Density of states near the Fermi level and Fermi velocity of crystals that contain yttrium

Below are the density of states near the Fermi level and Fermi velocity of 7 crystals that contain yttrium. They come from PBEsol calculations in VASP. Before these calculations, all structures had been relaxed with PBE. The column for mean atomic mass is derived from the formula rather than calculated.

```
crystal  structure  mean atomic mass (u)  DOS within 0.2 eV of the Fermi level (states/eV per atom)  mean Fermi velocity (×10⁵ m/s)
Y2ClF          R3m                 58.07                                                        1.7                            1.26
YSc           R-3m                 66.93                                                        1.7                            2.65
YGe           Cmcm                 80.77                                                        0.5                            4.50
YCu      CsCl type                 76.23                                                        0.6                            5.80
CeY           R-3m                114.51                                                        3.1                            1.65
LaY           R-3m                113.91                                                        1.3                            3.34
YGa2        P6/mmm                 76.12                                                        0.4                            6.26
```

The highest density of states near the Fermi level in the table belongs to CeY (3.1 states/eV per atom). The lowest density of states near the Fermi level belongs to YGa2 (0.4 states/eV per atom). In most cases, a higher Fermi velocity goes with a lower density of states near the Fermi level. YCu and YGe go against this trend. The Fermi velocity of YCu is higher (5.80 ×10⁵ m/s against 4.50 ×10⁵ m/s). Yet its density of states near the Fermi level is higher: 0.6 states/eV per atom against 0.5 states/eV per atom.